### Crystals of space group Pc compared by band gap and formation energy

Below are 9 crystals of space group Pc. Their band gap and formation energy were calculated using PBE as implemented in VASP. Unlike the other columns, the mean atomic mass comes straight from the formula rather than from the calculations.

| crystal | band gap (eV) | mean atomic mass (u) | formation energy (eV/atom) |
|---|---|---|---|
| TaNbBi2 | 0.00 | 173.0 | 0.438 |
| TaNbSbAs | 0.00 | 117.6 | -0.263 |
| Hf5Ti5Nb2 | 0.00 | 109.8 | 0.071 |
| HfWO4 | 0.00 | 71.1 | -2.522 |
| FeCo2Ni2Ru | 0.00 | 65.4 | 0.093 |
| ZrWO4 | 0.00 | 56.5 | -2.476 |
| TiWO4 | 0.00 | 49.3 | -2.326 |
| AlGaGeO5 | 2.87 | 31.2 | -2.139 |
| AlGaSiO5 | 3.80 | 25.6 | -2.562 |

The mean atomic mass generally follows the formation energy: where one is higher, the other is usually higher. One exception is AlGaGeO5, whose formation energy of -2.139 eV/atom is higher than the -2.522 eV/atom of HfWO4, whilst its mean atomic mass, 31.2 u, is lower than 71.1 u.